**Crystals of space group C222: calculated Debye temperature and longitudinal speed of sound**

For 8 crystals of space group C222 I calculated the Debye temperature and longitudinal speed of sound with PET-OMat-S, using UPET. The results are in the table.

```
crystal       elastic Debye temperature (K)  longitudinal speed of sound (km/s)
Fe3CoB4                                 724                                 7.8
Lu2Fe3NiB4C2                            448                                 5.8
Lu2FeNi3B4C2                            416                                 5.7
Al4Cu2AsPSe4                            334                                 5.2
Al8Cu3Pt                                266                                 4.9
NiCuSn8                                 178                                 3.0
NiAuSn8                                 160                                 3.0
NiAgSn8                                 148                                 2.9
```

The lowest longitudinal speed of sound belonged to NiAgSn8 (2.9 km/s) and the highest longitudinal speed of sound to Fe3CoB4 (7.8 km/s). There was a general tendency for a higher longitudinal speed of sound to go with a higher Debye temperature. Averaged over the 3 crystals that contain tin, the longitudinal speed of sound was 3.0 km/s. For the others the mean was 5.9 km/s.